**Calculated net spin moment per atom and degree of spin polarisation near the Fermi level of crystals of three elements**

Values of net spin moment per atom and degree of spin polarisation near the Fermi level for 9 crystals of three elements are given below. They were calculated with FLEUR MaX-R8.1 at the WC level. Structures were taken from an earlier relaxation with PBEsol. Mean atomic masses are given from the formula and are not calculation results.

\begin{tabular}{lrrrr}
\hline
crystal & structure & net moment per atom (μB) & degree of spin polarisation (\%) & mean atomic mass (u) \\
\hline
Fe2Co3Pt3 & R-3m & 1.51 & 65.4 & 109.2 \\
Fe3CoPt2 & P3m1 & 1.72 & 62.7 & 102.8 \\
Co3Ni3Pt2 & P4mm & 1.00 & 56.6 & 92.9 \\
Co6NiPt & P-6m2 & 1.36 & 49.8 & 75.9 \\
CoNi6Pd & P4/mmm & 0.73 & 73.9 & 64.7 \\
BiFeO3 & R3c & 0.63 & 64.0 & 62.6 \\
GdYSi4 & I-4m2 & 1.13 & 13.7 & 59.7 \\
MnFe2Ni3 & P2/m & 1.42 & 24.7 & 57.1 \\
Sc3FeC4 & Immm & 0.06 & 5.3 & 29.8 \\
\hline
\end{tabular}

Where the mean atomic mass is higher, the degree of spin polarisation near the Fermi level is mostly higher too. An exception: Fe3CoPt2 has a higher mean atomic mass than CoNi6Pd (102.8 u against 64.7 u), yet its degree of spin polarisation near the Fermi level of 62.7 % is lower than the 73.9 % of CoNi6Pd.

The 5 crystals that contain cobalt have a mean degree of spin polarisation near the Fermi level of 61.7 %. The others have a mean of 26.9 %. CoNi6Pd has the highest degree of spin polarisation near the Fermi level in the table, at 73.9 %. Sc3FeC4 has the lowest, at 5.3 %.